We calculated the band gap and electron affinity for 6 films that contain oxygen with HSE06+D3(BJ) in the unnamed plane-wave code, and the results are listed below. A different method, PBE, was used earlier to relax the crystal structures.

| crystal | crystal structure | film | band gap (eV) | electron affinity (eV) |
|---|---|---|---|---|
| Rb2SnO2(100) | P2_12_12_1 | 8.8 Å | 2.3 | 0.648 |
| HfO2(001) | P2_1/c | 5.3 Å | 5.9 | 2.242 |
| NaNbO3(10-11) | R-3 | 17.9 Å | 5.4 | 2.263 |
| ScInCdO4(11-20) | R3m | 7.0 Å | 2.9 | 3.669 |
| GaCuO2(10-10) | P6_3/mmc | 5.2 Å | 2.0 | 3.860 |
| InCuO2(11-20) | R-3m | 10.1 Å | 1.4 | 3.879 |

The band gap and the electron affinity tend to move in opposite directions: where the band gap is larger, the electron affinity is mostly smaller. NaNbO3(10-11) and Rb2SnO2(100) go against this. With 5.4 eV, NaNbO3(10-11) has the larger band gap (for Rb2SnO2(100) it is 2.3 eV), but the electron affinity of NaNbO3(10-11), 2.263 eV, is larger than that of Rb2SnO2(100), 0.648 eV. The electron affinity runs from 0.648 eV for Rb2SnO2(100) up to 3.879 eV for InCuO2(11-20).